For 16 crystals of 5 elements I computed the volume per atom and transverse speed of sound with PET-MAD-S 1.6 in UPET, and the results are collected in the table below.

```json
[
  {"crystal": "CsRbSI3Br3", "structure": "R3m", "volume per atom (Å³)": 37.467, "transverse speed of sound (km/s)": 1.16},
  {"crystal": "Sr2Pb2Bi2AsCl3", "structure": "Cm", "volume per atom (Å³)": 31.936, "transverse speed of sound (km/s)": 1.29},
  {"crystal": "MgZnCdHgTe4", "structure": "Aem2", "volume per atom (Å³)": 33.051, "transverse speed of sound (km/s)": 1.66},
  {"crystal": "Zn3Cd3Te4SeS", "structure": "Pm", "volume per atom (Å³)": 28.988, "transverse speed of sound (km/s)": 1.84},
  {"crystal": "CdCu2SnSe2S2", "structure": "P1", "volume per atom (Å³)": 22.822, "transverse speed of sound (km/s)": 2.06},
  {"crystal": "BaSrZn2N2F2", "structure": "P4mm", "volume per atom (Å³)": 15.154, "transverse speed of sound (km/s)": 2.13},
  {"crystal": "Zn3CdTeSeS2", "structure": "Cm", "volume per atom (Å³)": 23.928, "transverse speed of sound (km/s)": 2.18},
  {"crystal": "Al3Ga2InSb4P2", "structure": "C2", "volume per atom (Å³)": 26.871, "transverse speed of sound (km/s)": 2.64},
  {"crystal": "Al4In2SbAs3P2", "structure": "Cm", "volume per atom (Å³)": 24.801, "transverse speed of sound (km/s)": 2.85},
  {"crystal": "Li2LaYCu4P4", "structure": "P-3m1", "volume per atom (Å³)": 15.564, "transverse speed of sound (km/s)": 3.02},
  {"crystal": "GaInB2Sb2P2", "structure": "P3m1", "volume per atom (Å³)": 20.432, "transverse speed of sound (km/s)": 3.08},
  {"crystal": "TiTaVWC2", "structure": "Pm", "volume per atom (Å³)": 12.436, "transverse speed of sound (km/s)": 3.13},
  {"crystal": "YSc4Al2InN8", "structure": "Cm", "volume per atom (Å³)": 13.918, "transverse speed of sound (km/s)": 3.48},
  {"crystal": "MgZn3Si2Sn2N8", "structure": "C2", "volume per atom (Å³)": 11.875, "transverse speed of sound (km/s)": 4.06},
  {"crystal": "Y2Sc3Al2InN8", "structure": "Pm", "volume per atom (Å³)": 11.524, "transverse speed of sound (km/s)": 4.67},
  {"crystal": "ZrSi3GeSnN8", "structure": "R3m", "volume per atom (Å³)": 10.249, "transverse speed of sound (km/s)": 5.01}
]
```

As a rough rule in this table, the volume per atom is smaller for crystals whose transverse speed of sound is higher, although not every pair follows it. This does not hold for Al3Ga2InSb4P2 and CdCu2SnSe2S2: the transverse speed of sound of Al3Ga2InSb4P2 is higher (2.64 km/s compared with 2.06 km/s), but its volume per atom is larger, 26.871 Å³ against 22.822 Å³. Likewise, the transverse speed of sound of Al4In2SbAs3P2 is higher than that of BaSrZn2N2F2 (2.85 km/s compared with 2.13 km/s), although its volume per atom (24.801 Å³) is larger than the 15.154 Å³ found for BaSrZn2N2F2. For the 5 crystals that contain nitrogen, the mean transverse speed of sound is 3.87 km/s. The rest of the table averages 2.26 km/s. ZrSi3GeSnN8 has the highest transverse speed of sound in the table at 5.01 km/s, while CsRbSI3Br3 has the lowest at 1.16 km/s.